PET-OMat-S calculations in UPET gave the bulk modulus and transverse speed of sound listed here for 10 crystals of four elements.

```
crystal,structure,bulk modulus (GPa),transverse speed of sound (km/s)
Al2GaIn3Sb6,P3m1,41.4,2.06
CoNiSi2Ge2,R3m,137.3,2.41
Nb2CrMoN2,P4mm,273.1,4.04
Na2FeSnS4,I-42m,36.7,1.72
Cs3SbAsI9,P3m1,7.8,0.97
MnNi2Pd2Pt3,Cmmm,159.7,2.17
Zr3CoNi4Si4,Pm,160.9,3.19
AlIn3Bi2As2,Cm,39.9,1.88
CaLaSn5Pb,Pmm2,46.6,1.63
Li6VBr7Cl,I4mm,22.8,1.97
```

Of all entries, Nb2CrMoN2 has the highest transverse speed of sound, at 4.04 km/s, while Cs3SbAsI9 has the lowest, at 0.97 km/s. Where the bulk modulus is higher, the transverse speed of sound tends to be higher too. Compare CaLaSn5Pb and Li6VBr7Cl: the bulk modulus is 46.6 GPa against 22.8 GPa, so higher for CaLaSn5Pb, but the transverse speed of sound of CaLaSn5Pb, 1.63 km/s, is lower than the 1.97 km/s of Li6VBr7Cl.